### Computed electron affinity and minimum direct gap for films that contain cadmium

We calculated the electron affinity and minimum direct gap of 7 films that contain cadmium with PBEsol, using PySCF, and collected the results in this table. Before these calculations, all structures had been relaxed with PBE.

```
crystal        crystal structure    film  electron affinity (eV)  minimum direct gap (eV)
Cd2SeS(11-20)               P3m1   4.3 Å                   3.692                    2.336
CdSe(110)            zinc blende   4.4 Å                   3.803                    1.976
CdTe(11-20)             wurtzite  11.7 Å                   3.914                    1.423
CdS(110)             zinc blende   6.3 Å                   4.227                    1.727
CdHgS2(11-20)                R3m   6.3 Å                   4.409                    1.295
Cd3Te2Se(010)               Imm2  20.6 Å                   4.450                    0.806
In2CdSe4(101)              I-42m  15.9 Å                   5.012                    0.771
```

At 2.336 eV, the minimum direct gap of Cd2SeS(11-20) is the largest minimum direct gap here. The smallest minimum direct gap is that of In2CdSe4(101), at 0.771 eV. Crystals with a larger electron affinity tend to have a smaller minimum direct gap. CdS(110) and CdTe(11-20) go against the trend. With 4.227 eV against 3.914 eV, CdS(110) has the larger electron affinity, yet its minimum direct gap of 1.727 eV is larger than the 1.423 eV of CdTe(11-20).